Band gap, volume per atom and refractive index in a set of crystals that contain platinum

For 12 crystals that contain platinum, I computed the band gap, volume per atom and refractive index with the unnamed code at the r2SCAN level, and the results are collected in the following table. Unlike the other columns, the mean atomic mass was not calculated but derived from the formula of each crystal.

| crystal | structure | band gap (eV) | volume per atom (Å³) | long-wavelength refractive index | mean atomic mass (u) |
|---|---|---|---|---|---|
| ZrPtSn | half-Heusler | 1.1 | 21.6 | 3.949 | 135.00 |
| HfPtSi | half-Heusler | 1.5 | 18.7 | 3.746 | 133.89 |
| TiPtSn | half-Heusler | 1.0 | 19.7 | 4.272 | 120.55 |
| Cs2PtBr6 | Fm-3m | 1.6 | 35.0 | 1.885 | 104.48 |
| Cs2PtCl4 | P4/mmm | 2.4 | 37.4 | 1.594 | 86.10 |
| Cs2PtCl6 | Fm-3m | 2.3 | 30.7 | 1.731 | 74.84 |
| Cs2PtCl5F | I4mm | 2.3 | 29.6 | 1.686 | 73.02 |
| Cs2PtCl3F3 | Fmm2 | 2.4 | 26.2 | 1.624 | 69.36 |
| Cs2PtClF5 | I4mm | 2.9 | 22.1 | 1.551 | 65.70 |
| Cs2PtF6 | Fm-3m | 3.3 | 20.5 | 1.495 | 63.88 |
| Na2PtO2 | Immm | 2.0 | 13.5 | 2.038 | 54.61 |
| Li2PtH6 | Fm-3m | 3.3 | 8.3 | 1.961 | 23.89 |

Among these crystals, the refractive index reaches its maximum of 4.272 for TiPtSn and its minimum of 1.495 for Cs2PtF6. The table shows a general trend of smaller band gaps in crystals with higher refractive indices. Li2PtH6 does not fit this tendency: its refractive index is higher than that of Cs2PtCl4 (1.961 against 1.594), yet its band gap is larger (3.3 eV against 2.4 eV). Each step down the group in Cs2PtF6 1.495, Cs2PtCl6 1.731, Cs2PtBr6 1.885 brings an increase in refractive index. The 7 crystals that contain caesium have a mean refractive index of 1.652, and the others one of 3.193.